Calculated density, formation energy and mean nearest-neighbour distance for crystals of space group F-43m

What follows is a table of density, formation energy and mean nearest-neighbour distance for 19 crystals of space group F-43m, computed with SevenNet-0 in SevenNet 0.13.0. Unlike the other columns, the mean atomic mass follows from the formula alone.

| crystal | mean atomic mass (u) | density (g/cm³) | formation energy (eV/atom) | mean nearest-neighbour distance (Å) |
|---|---|---|---|---|
| BaNaHfBiO6 | 64.4 | 7.239 | -2.26 | 2.26 |
| RbLaTiNbO6 | 46.1 | 5.875 | -2.80 | 2.17 |
| GaInSb2 | 107.0 | 5.340 | -0.12 | 2.76 |
| RbKHfCl6 | 57.3 | 3.132 | -2.06 | 2.72 |
| VFeCoSi | 48.5 | 7.098 | -0.49 | 2.45 |
| MgGa4CdO8 | 38.8 | 5.657 | -1.90 | 2.03 |
| NaLaTiNbO6 | 39.9 | 5.257 | -2.85 | 2.14 |
| TaNbCr4 | 80.3 | 9.528 | -0.20 | 2.60 |
| SiGe5N8 | 35.9 | 6.005 | -0.13 | 1.90 |
| BaSrDyNbO6 | 57.6 | 6.233 | -3.06 | 2.24 |
| Lu4CdPd | 153.1 | 10.097 | -0.48 | 2.96 |
| InCu4Pd | 79.2 | 9.442 | -0.09 | 2.59 |
| InCu4Ag | 79.5 | 9.143 | 0.00 | 2.62 |
| BaCdFeH6 | 34.6 | 5.211 | -0.20 | 1.82 |
| CsLaTiNbO6 | 50.9 | 6.277 | -2.71 | 2.19 |
| LaTiAlSnO6 | 42.8 | 6.112 | -2.78 | 2.08 |
| BaSrDySbO6 | 60.5 | 6.641 | -2.71 | 2.23 |
| SrCdCuPd | 92.5 | 7.165 | -0.24 | 3.03 |
| KLaTiNbO6 | 41.5 | 5.373 | -2.86 | 2.15 |

Mostly, the crystals with a higher density also show a higher mean atomic mass. Compare VFeCoSi with GaInSb2: VFeCoSi has the higher density, 7.098 g/cm³ against 5.340 g/cm³, while its mean atomic mass of 48.5 u is lower than the 107.0 u of GaInSb2.

It may look odd that GaInSb2 is less dense than VFeCoSi when its atoms are heavier. The explanation is the room they take up, 33.28 Å³ per atom against 11.34 Å³, and density is the mass divided by exactly that volume. Another case that goes against the trend is SiGe5N8 versus RbKHfCl6. SiGe5N8 has the higher density (6.005 g/cm³ against 3.132 g/cm³), yet its mean atomic mass of 35.9 u is lower than the 57.3 u of RbKHfCl6. Although its atoms are heavier, RbKHfCl6 is less dense than SiGe5N8, because they take up more room: 30.39 Å³ per atom against 9.94 Å³. Density is mean atomic mass over volume per atom, so the extra space outweighs the extra mass.